# Calculated band gap and Young's modulus for crystals that contain tellurium

The table below lists the band gap and Young's modulus of 14 crystals that contain tellurium. All values were calculated with vdW-DF-cx in SIESTA.

| crystal | structure | band gap (eV) | Young's modulus (GPa) |
|---|---|---|---|
| Zn4Te3Se | P-43m | 1.09 | 62 |
| NaGa2TlTe4 | I422 | 0.75 | 48 |
| In2CdTe4 | I-4 | 0.72 | 34 |
| Mg3Te2Se | Immm | 0.65 | 90 |
| Cd4Te3Se | P-43m | 0.64 | 30 |
| Al3CuP2Te2 | P-4m2 | 0.63 | 80 |
| CaZnTe2 | R-3m | 0.52 | 56 |
| Ga3InTe2Se2 | P3m1 | 0.35 | 37 |
| GaInTe2 | P-6m2 | 0.17 | 42 |
| TaMoTe4 | Pm | 0.00 | 84 |
| PtTe2 | CdI2 type | 0.00 | 84 |
| HfTe2 | CdI2 type | 0.00 | 61 |
| GaAgTe2 | P-4m2 | 0.00 | 47 |
| CdTe | rock salt | 0.00 | 66 |

For this set of crystals, the band gap does not follow the Young's modulus in any obvious way. The 3 crystals that contain indium have a mean Young's modulus of 38 GPa, while the others have a mean Young's modulus of 64 GPa. Zn4Te3Se and HfTe2 have nearly the same Young's modulus (62 GPa and 61 GPa), but their band gap is clearly different, 1.09 eV for Zn4Te3Se and 0.00 eV for HfTe2. Of the crystals in the table, Mg3Te2Se has the highest Young's modulus, at 90 GPa, and Cd4Te3Se has the lowest Young's modulus, at 30 GPa. It should be kept in mind that these calculations cannot tell whether every one of these crystals can be made. Some of them exist only on paper.